Calculated density and volume per atom for 7 crystals that contain cadmium are tabulated here. Method: SevenNet-l3i5, program: SevenNet. The mean atomic mass is not a calculated result. It follows from the formula.

```
crystal	structure	density (g/cm³)	volume per atom (Å³)	mean atomic mass (u)
Cd5Te4Se	I-4m2	5.46	35.02	115.1
BeCd5Se6	P-3m1	6.52	22.17	87.1
Mg2ZnCdSe4	P4/mmm	5.25	21.44	67.8
Ba3CdFe2O6	C2/m	6.00	16.87	61.0
Ga3InCd2O8	R-3m	6.40	12.54	48.3
Mg3Cd2O5	I4/mmm	5.43	11.54	37.8
Ca2CdNiO6	P4/mmm	4.55	12.68	34.7
```

Of all entries, Cd5Te4Se has the largest volume per atom at 35.02 Å³, while Mg3Cd2O5 has the smallest at 11.54 Å³. Where the mean atomic mass is higher, the volume per atom is larger in most cases. Ga3InCd2O8 and Ca2CdNiO6 run against this: Ga3InCd2O8 has the higher mean atomic mass (48.3 u against 34.7 u), yet its volume per atom is smaller, 12.54 Å³ against 12.68 Å³. The 3 crystals that contain selenium have a mean volume per atom of 26.21 Å³. The others average 13.41 Å³.